Table of density of states near the Fermi level, outward shift of the neighbours, defect formation energy and maximum shift of a host atom for point defects in crystals that contain vanadium

The table lists 7 point defects in crystals that contain vanadium together with their density of states near the Fermi level, outward shift of the neighbours, defect formation energy and maximum shift of a host atom, as calculated with LDA in VASP.

| crystal | crystal structure | defect | DOS within 0.4 eV of the Fermi level (states/eV per atom) | mean outward shift of neighbours (Å) | defect formation energy (eV) | max. shift of a host atom (Å) |
|---|---|---|---|---|---|---|
| TaNbVC3 | P3m1 | V vacancy, cell of 23 atoms | 0.33 | 0.045 | 5.0 | 0.10 |
| VW2N3 | R32 | V vacancy, cell of 23 atoms | 0.32 | 0.071 | 0.7 | 0.08 |
| TaNbVN3 | P3m1 | V-on-Ta antisite, cell of 24 atoms | 0.17 | -0.035 | 0.1 | 0.04 |
| VO2 | P4_2/mnm | O vacancy, cell of 23 atoms | 0.65 | 0.323 | 4.4 | 0.37 |
| VBC | P-6m2 | C vacancy, cell of 35 atoms | 0.59 | 0.003 | -0.5 | 0.18 |
| VPt2Si3 | Pmc2_1 | V-on-Si antisite (9-fold site), cell of 24 atoms | 0.36 | 0.002 | 1.5 | 0.09 |
| TiVSi4 | P2/c | Si vacancy (next to 5 Si, 2 Ti and 3 V), cell of 23 atoms | 0.44 | -0.058 | 2.4 | 0.24 |

As a rough rule here, the larger the maximum shift of a host atom, the higher the density of states near the Fermi level. A case that breaks the pattern is the V vacancy in TaNbVC3 next to the V-on-Si antisite in VPt2Si3. Its maximum shift of a host atom is larger, 0.10 Å compared with 0.09 Å, and still its density of states near the Fermi level is lower, 0.33 states/eV per atom compared with 0.36 states/eV per atom. The defect energies are for neutral defects, with atoms exchanged with the pure elements.